Below are calculated values for 18 point defects in crystals that contain silver. The table gives the distance to the site's neighbours and change in volume per atom, computed with EAM in LAMMPS.

<table>
<tr><th>crystal</th><th>crystal structure</th><th>defect</th><th>mean distance to neighbours (Å)</th><th>change in volume (%)</th></tr>
<tr><td>Al3Ag</td><td>Cmmm</td><td>Cu-doped, cell of 32 atoms</td><td>2.820</td><td>−0.84</td></tr>
<tr><td>AgPt</td><td>WC type</td><td>5.56% Ni</td><td>2.774</td><td>−0.51</td></tr>
<tr><td>Al2CuAg</td><td>P4mm</td><td>Au-doped, cell of 32 atoms</td><td>2.807</td><td>−0.02</td></tr>
<tr><td>Co2NiAg</td><td>P3m1</td><td>12.5% Cu</td><td>2.572</td><td>0.29</td></tr>
<tr><td>Co2Ag</td><td>CdI2 type</td><td>5.56% Au</td><td>2.695</td><td>1.36</td></tr>
<tr><td>Mg2AgPd</td><td>Cmmm</td><td>Au-doped, +1.2% biaxial strain in the (110) plane, cell of 32 atoms</td><td>3.078</td><td>−0.09</td></tr>
<tr><td>AlNiCuAg</td><td>F-43m</td><td>Pb-doped, cell of 32 atoms</td><td>2.820</td><td>3.58</td></tr>
<tr><td>Co2CuAg</td><td>P-6m2</td><td>6.25% Au</td><td>2.631</td><td>1.22</td></tr>
<tr><td>NiAg</td><td>R-3m</td><td>Pt-doped, cell of 32 atoms</td><td>2.690</td><td>−0.92</td></tr>
<tr><td>Al3Cu4Ag3</td><td>P3m1</td><td>6.25% Pt</td><td>2.724</td><td>−0.05</td></tr>
<tr><td>Al4Ag3</td><td>I4/mmm</td><td>6.67% Au</td><td>2.872</td><td>−0.16</td></tr>
<tr><td>Al6CuAg</td><td>P4/mmm</td><td>Pt-doped, cell of 32 atoms</td><td>2.824</td><td>−0.07</td></tr>
<tr><td>Al5Cu2Ag5</td><td>P3m1</td><td>20% Pb</td><td>3.417</td><td>9.29</td></tr>
<tr><td>CoCu2Ag</td><td>P3m1</td><td>25% Fe</td><td>2.652</td><td>0.36</td></tr>
<tr><td>Fe2Co3Ag3</td><td>P4mm</td><td>12.5% Ni</td><td>2.445</td><td>−0.11</td></tr>
<tr><td>NiAgAuPd</td><td>Cm</td><td>25% Cu</td><td>2.742</td><td>−0.93</td></tr>
<tr><td>Al5Ag</td><td>C2/m</td><td>Pd-doped, cell of 36 atoms</td><td>2.845</td><td>−0.38</td></tr>
<tr><td>Al6Ag</td><td>C2/m</td><td>16.7% Pb</td><td>3.247</td><td>18.68</td></tr>
</table>

The distance to the site's neighbours is largest for Al5Cu2Ag5 with 20% Pb (3.417 Å) and smallest for Fe2Co3Ag3 with 12.5% Ni (2.445 Å). Across these crystals, the distance to the site's neighbours says little about the change in volume per atom. The 5 crystals that contain cobalt have a mean distance to the site's neighbours of 2.599 Å. The others have a mean of 2.897 Å.